Elastic constant C13, elastic constant C33, transverse speed of sound and minimum optical phonon frequency of crystals that contain boron

Here are 7 crystals that contain boron, and for each one we've got the elastic constant C13, elastic constant C33, transverse speed of sound and minimum optical phonon frequency, computed with PBEsol using ABINIT.

```
crystal          C13 (GPa)  C33 (GPa)  transverse speed of sound (km/s)  min. optical phonon at Γ (cm⁻¹)
In2BP3 (I-4m2)       65.10        154                               3.0                               60
Al2BAs2P (P3m1)      46.64        205                               3.8                               77
GaBP2 (R3m)          50.20        281                               4.6                              123
GaBP2 (P3m1)         40.80        309                               4.6                              114
InBN2 (P-4m2)       154.55        428                               4.2                              246
B3PN2 (I-4m2)       142.94        567                               8.7                              350
B2PN (P3m1)          60.56        665                               7.8                              267
```

Of all the crystals listed, B3PN2 comes out with the highest minimum optical phonon frequency, 350 cm⁻¹, while In2BP3 has the lowest, 60 cm⁻¹. Roughly speaking, crystals with a higher minimum optical phonon frequency tend to have a higher elastic constant C33 too. GaBP2 (R3m) and GaBP2 (P3m1) don't follow the trend. The minimum optical phonon frequency of GaBP2 (R3m) is 123 cm⁻¹, that of GaBP2 (P3m1) 114 cm⁻¹, yet GaBP2 (R3m) has the lower elastic constant C33: 281 GPa against 309 GPa. Of the crystals listed, 3 contain nitrogen. Their minimum optical phonon frequency averages 288 cm⁻¹, against 94 cm⁻¹ for the remaining ones.